Crystals of space group C2/m: shear modulus, formation energy and Debye temperature

Listed below are the shear modulus, formation energy and Debye temperature of 16 crystals of space group C2/m. All values were obtained from calculations with MACE-MPA-0 in MACE.

```
crystal     shear modulus (GPa)  formation energy (eV/atom)  elastic Debye temperature (K)
Pt4SiGe                      34                       -0.39                          199.8
SrLaGa8                      22                       -0.47                          228.6
NaLiY2Se4                    23                       -1.71                          257.4
Cd2Sn3O8                     35                       -1.63                          324.7
Al3CoNiPt                    51                       -0.72                          352.2
Co3Ir2Si10                   44                       -0.48                          357.1
TaNbRe2                     124                       -0.18                          360.6
Al4CoCu                      40                       -0.22                          409.2
MnFe2                        90                        0.05                          481.8
Hf6CN5                      151                       -1.73                          485.8
Zr2Hf4NbN7                  125                       -1.70                          494.1
HfTiN2                      132                       -1.79                          551.9
YScSi2O7                     62                       -3.36                          592.8
CoNiMo6B6                   177                       -0.51                          686.2
Ti6C5                       161                       -0.90                          861.0
Mg2FeB6                     119                       -0.12                          925.6
```

A higher Debye temperature tends to go with a higher shear modulus in this table. An exception is found in Mg2FeB6 and Hf6CN5: Mg2FeB6 has the higher Debye temperature of the two (925.6 K against 485.8 K), yet its shear modulus is lower than that of Hf6CN5 (119 GPa against 151 GPa).

Co3Ir2Si10 (Debye temperature 357.1 K, shear modulus 44 GPa) and TaNbRe2 (Debye temperature 360.6 K, shear modulus 124 GPa) agree closely in the first property but not in the second. The lowest Debye temperature is obtained for Pt4SiGe, with 199.8 K, and the highest for Mg2FeB6, with 925.6 K. Calculations of this kind do not show whether all of these crystals can be made, and some of them exist only on paper.